**Crystals that contain bismuth: calculated mean nearest-neighbour distance, Young's modulus and bulk modulus**

For 17 crystals that contain bismuth, the mean nearest-neighbour distance, Young's modulus and bulk modulus were calculated with SevenNet-l3i5 using SevenNet, and the results are collected in the following table. The column for the mean atomic mass requires no calculation, as its values are determined by the chemical formula alone.

| crystal | mean nearest-neighbour distance (Å) | Young's modulus (GPa) | bulk modulus (GPa) | mean atomic mass (u) |
|---|---|---|---|---|
| K3Bi (Fm-3m) | 3.780 | 12.2 | 12.24 | 82 |
| BaMg2Bi2 (P-3m1) | 3.111 | 28.0 | 31.81 | 121 |
| SrCaMg4Bi4 (P2/m) | 3.039 | 33.1 | 34.16 | 106 |
| Bi3Sb5 (Cm) | 2.966 | 34.7 | 38.68 | 154 |
| Ni3Bi4 (C2/m) | 2.737 | 58.6 | 80.85 | 145 |
| Bi2SbAs3 (Cm) | 2.710 | 26.0 | 26.25 | 127 |
| AlIn3Bi2P2 (R3m) | 2.694 | 32.2 | 40.41 | 106 |
| Al2BiP (R-3m) | 2.677 | 65.9 | 66.84 | 73 |
| FeBiBr (Pmn2_1) | 2.532 | 68.5 | 60.29 | 115 |
| Li2NbBiS6 (R-3) | 2.495 | 31.2 | 21.70 | 51 |
| V4Fe4Bi3As (P-43m) | 2.486 | 62.4 | 157.93 | 94 |
| FeBiCl (Pmn2_1) | 2.426 | 36.4 | 41.94 | 100 |
| Ba2ScBiO6 (P4/mmm) | 2.279 | 174.7 | 110.91 | 62 |
| Sr2RuBiO6 (C2/m) | 2.133 | 82.9 | 124.62 | 58 |
| Ga2InBiO6 (R-3) | 2.043 | 140.7 | 147.74 | 56 |
| BiAsO4 (Cmmm) | 1.951 | 165.3 | 150.46 | 58 |
| Li2BiAsF12 (P-1) | 1.919 | 30.6 | 16.09 | 33 |

- On the whole, the Young's modulus follows the bulk modulus, with crystals of higher bulk modulus mostly showing a higher Young's modulus.
- Comparing V4Fe4Bi3As with Ba2ScBiO6 shows a departure from the tendency: V4Fe4Bi3As has the higher bulk modulus (157.93 GPa versus 110.91 GPa) but the lower Young's modulus (62.4 GPa versus 174.7 GPa).
- BaMg2Bi2 and Li2NbBiS6 also go against the tendency. Although the bulk modulus of BaMg2Bi2 is higher (31.81 GPa compared with 21.70 GPa for Li2NbBiS6), its Young's modulus of 28.0 GPa is lower than the 31.2 GPa found for Li2NbBiS6.
- Separating the table into the 4 crystals that contain oxygen and the rest gives mean values of the Young's modulus of 140.9 GPa and 40.0 GPa respectively.